The density, volume per atom and Debye temperature given here for 10 crystals of space group Fd-3m are calculated values, obtained with PET-OMAD-S in UPET 0.3.1.

| crystal | density (g/cm³) | volume per atom (Å³) | elastic Debye temperature (K) |
|---|---|---|---|
| Pb2SeS | 8.1 | 27.050 | 193 |
| SnS2 | 4.4 | 22.906 | 299 |
| HfS2 | 6.1 | 22.102 | 258 |
| TaW | 18.3 | 16.514 | 252 |
| NbW | 13.9 | 16.503 | 289 |
| LiAl | 1.8 | 15.763 | 558 |
| LiGa | 4.4 | 14.569 | 330 |
| VW | 13.5 | 14.393 | 301 |
| LiZn | 4.3 | 13.871 | 348 |
| NbVC2 | 7.0 | 9.898 | 726 |

- A larger volume per atom is in general accompanied by a lower Debye temperature.
- An exception is formed by SnS2 and TaW: SnS2 has the larger volume per atom (22.906 Å³ against 16.514 Å³), yet its Debye temperature is higher (299 K against 252 K).
- The Debye temperature decreases at every step of the series VW 301 K, NbW 289 K, TaW 252 K, in which a single element moves down its group.
- The highest Debye temperature in the table is found for NbVC2 (726 K), the lowest for Pb2SeS (193 K).
- The mean Debye temperature is 250 K among the 3 crystals that contain sulfur and 401 K among the others.